Computed effective hole mass, effective electron mass, density and minimum direct gap for crystals that contain zirconium

The table below collects the effective hole mass, effective electron mass, density and minimum direct gap for 14 crystals that contain zirconium, computed with SCAN in VASP.

| crystal | structure | hole mass (mₑ) | electron mass (mₑ) | density (g/cm³) | minimum direct gap (eV) |
|---|---|---|---|---|---|
| ZrSnO3 | cubic perovskite | 0.42 | 0.3 | 6.029 | 2.1 |
| ZrAlAg2BO6 | R3m | 3.18 | 0.4 | 5.211 | 1.6 |
| Sr2ZrSnO6 | Fm-3m | 1.22 | 0.4 | 5.795 | 4.9 |
| ZrGeO4 | Cmmm | 1.69 | 0.4 | 5.656 | 1.9 |
| ZrHfNi2Sn2 | R3m | 0.52 | 0.5 | 9.313 | 1.1 |
| ZrGeO4 | I-4m2 | 4.79 | 0.6 | 5.065 | 3.9 |
| KLaZr2O6 | Amm2 | 1.42 | 0.7 | 5.355 | 4.0 |
| BaZr2SnO6 | Amm2 | 2.74 | 0.7 | 6.032 | 3.8 |
| SrZrAl2O6 | I-42m | 1.01 | 1.2 | 5.407 | 3.2 |
| ZrAl2PbO6 | R32 | 1.25 | 1.3 | 7.197 | 3.1 |
| Zr4NiPt3Ge4 | R3m | 0.48 | 1.3 | 9.683 | 1.5 |
| BaZrAl2O6 | R32 | 1.04 | 1.6 | 5.829 | 3.5 |
| KScZr2O6 | Amm2 | 1.80 | 1.6 | 4.288 | 4.2 |
| KScZr2O6 | Pmm2 | 1.92 | 2.6 | 4.265 | 3.9 |

As a rough rule in this table, a larger effective hole mass goes along with a lower density, with some exceptions. One exception is BaZr2SnO6 against SrZrAl2O6: BaZr2SnO6 has the larger effective hole mass (2.74 mₑ against 1.01 mₑ), yet its density is higher, 6.032 g/cm³ against 5.407 g/cm³. If we look down the density column, Zr4NiPt3Ge4 has the highest density, 9.683 g/cm³, while KScZr2O6 (Pmm2) has the lowest density, 4.265 g/cm³. On average, the 3 crystals that contain potassium come to a density of 4.636 g/cm³, while the remaining crystals average 6.474 g/cm³.